Here are 10 crystals that contain nickel with their Young's modulus, volume per atom and bulk modulus. The values come from PET-OMat-S calculations run in UPET. The mean atomic mass doesn't come out of the calculations at all. It is fixed by the formula.

| crystal | structure | mean atomic mass (u) | Young's modulus (GPa) | volume per atom (Å³) | bulk modulus (GPa) |
|---|---|---|---|---|---|
| NiPdTe2Se2 | P2/m | 96.4 | 60.3 | 22.092 | 53 |
| Ti3NiSi8 | Cmmm | 35.6 | 195.8 | 15.721 | 120 |
| Co10NiRh5 | Pm | 72.7 | 212.3 | 11.995 | 125 |
| Ni2Pt2SiGe3 | I4mm | 94.2 | 112.7 | 14.566 | 139 |
| V2NiPtSi4 | Pm | 58.5 | 199.4 | 13.947 | 157 |
| Ni5Pt3Si7Ge | Pm | 71.7 | 164.4 | 13.594 | 163 |
| Ni3Pd3Si2Ge | Pm | 69.3 | 142.1 | 13.193 | 167 |
| NiPtSi2 | Pmn2_1 | 77.5 | 170.5 | 13.825 | 169 |
| FeCoNiPt | Imm2 | 92.1 | 183.1 | 12.373 | 173 |
| Ni3IrSi2 | P-3m1 | 70.7 | 175.2 | 11.626 | 228 |

Of all the crystals listed, Ni3IrSi2 has the highest bulk modulus and NiPdTe2Se2 the lowest bulk modulus: 228 GPa and 53 GPa, respectively. Going up in volume per atom, the bulk modulus mostly goes down: a larger volume per atom tends to come with a lower bulk modulus. One exception is NiPtSi2 compared with Co10NiRh5: the volume per atom of NiPtSi2 is larger (13.825 Å³ against 11.995 Å³), but its bulk modulus is higher, at 169 GPa against 125 GPa. Averaged over the 7 crystals that contain silicon, the bulk modulus is 163 GPa, compared with 117 GPa for the others.